A look at crystals of the CsCl type through their density, Poisson's ratio, longitudinal speed of sound and elastic constant C44

Here are 10 crystals of the CsCl type, each with its density, Poisson's ratio, longitudinal speed of sound and elastic constant C44 as calculated by PBEsol. The calculations were run in SIESTA.

| crystal | density (g/cm³) | Poisson's ratio | longitudinal speed of sound (km/s) | C44 (GPa) |
|---|---|---|---|---|
| KBr | 3.3 | 0.27 | 3.287 | 7 |
| CsBr | 4.7 | 0.25 | 2.623 | 10 |
| CoGe | 9.1 | 0.41 | 4.898 | 34 |
| LaZn | 6.8 | 0.28 | 3.527 | 38 |
| TaNb | 12.9 | 0.37 | 4.593 | 50 |
| ScRu | 7.6 | 0.33 | 5.641 | 51 |
| MgAg | 6.2 | 0.29 | 4.458 | 62 |
| VMn | 7.7 | 0.29 | 7.738 | 105 |
| VRu | 9.5 | 0.36 | 6.347 | 108 |
| TiOs | 13.7 | 0.27 | 5.795 | 128 |

No crystal here exceeds TiOs in density, which reaches 13.7 g/cm³, and none falls below KBr, at 3.3 g/cm³. The density and the longitudinal speed of sound are broadly linked, in that crystals with a higher density mostly show a higher longitudinal speed of sound. Compare TaNb and VMn: the density is higher for TaNb (12.9 g/cm³, against 7.7 g/cm³), while the longitudinal speed of sound is lower (4.593 km/s, against 7.738 km/s).